# Mean nearest-neighbour distance, density of states near the Fermi level and work function of films with (0001) faces

Here are 16 films with (0001) faces with their mean nearest-neighbour distance, density of states near the Fermi level and work function, all calculated with LDA in GPAW.

| crystal | crystal structure | film | mean nearest-neighbour distance (Å) | DOS within 0.2 eV of the Fermi level (states/eV per atom) | work function (eV) |
|---|---|---|---|---|---|
| Cu3Sn(0001) | P6_3/mmc | 6.3 Å | 2.583 | 0.38 | 4.86 |
| LiAu(0001) | – | 10 Å, Au at the surface | 2.550 | 0.34 | 4.83 |
| Li2Mg(0001) | – | 15 Å, Mg at the surface | 3.009 | 0.53 | 3.99 |
| NbSi2(0001) | – | 9 Å, Nb at the surface | 2.548 | 0.77 | 4.24 |
| Ni(0001) | – | 8 Å, Ni at the surface | 2.408 | 1.94 | 5.52 |
| NiCu(0001) | – | 8 Å, Cu at the surface | 2.419 | 1.19 | 5.32 |
| TaNbSi4(0001) | – | 9 Å, Ta at the surface | 2.561 | 0.78 | 4.41 |
| Li(0001) | – | 10 Å, Li at the surface | 2.939 | 0.52 | 3.45 |
| LiAg(0001) | – | 10 Å, Ag at the surface | 2.625 | 0.35 | 4.35 |
| BaPb3(0001) | R-3m | 5.7 Å | 3.268 | 0.45 | 2.94 |
| In3Ni2(0001) | P-3m1 | 15.7 Å | 2.589 | 0.34 | 4.51 |
| Li2Ag(0001) | – | 15 Å, Ag at the surface | 2.757 | 0.38 | 4.37 |
| Hf(0001) | P6/mmm | 13.1 Å | 2.838 | 0.73 | 3.49 |
| TaSi2(0001) | P6_222 | 4.4 Å | 2.539 | 0.61 | 4.56 |
| FeNi(0001) | – | 8 Å, Fe at the surface | 2.415 | 1.15 | 5.66 |
| Mn3Ga(0001) | P6_3/mmc | 8.1 Å | 2.350 | 1.24 | 5.08 |

On the whole, the mean nearest-neighbour distance falls as the work function rises: where the work function is larger, the mean nearest-neighbour distance tends to be smaller. Compare In3Ni2(0001) with NbSi2(0001). The work function is 4.51 eV for In3Ni2(0001) and 4.24 eV for NbSi2(0001). The mean nearest-neighbour distance is 2.589 Å and 2.548 Å. So In3Ni2(0001) has the larger work function and yet the larger mean nearest-neighbour distance. Of all the crystals here, BaPb3(0001) comes out with the largest mean nearest-neighbour distance (3.268 Å), while Mn3Ga(0001) has the smallest (2.350 Å).